**Crystals of space group I4/mmm: computed density of states near the Fermi level and lattice parameter a**

Calculations with rSCAN, carried out in VASP, give the density of states near the Fermi level and lattice parameter a of the 6 crystals of space group I4/mmm listed below.

| crystal | DOS within 0.2 eV of the Fermi level (states/eV per atom) | a (Å) |
|---|---|---|
| ZrTa2C3 | 0.3 | 3.21 |
| BaRu2As2 | 0.3 | 4.16 |
| Hf2Ti3N5 | 0.4 | 3.09 |
| YNi2B2C | 0.5 | 3.52 |
| W2Mo | 0.5 | 3.15 |
| BaRh2As2 | 0.7 | 4.05 |

Comparing lattice parameter a with density of states near the Fermi level across the table reveals no clear pattern.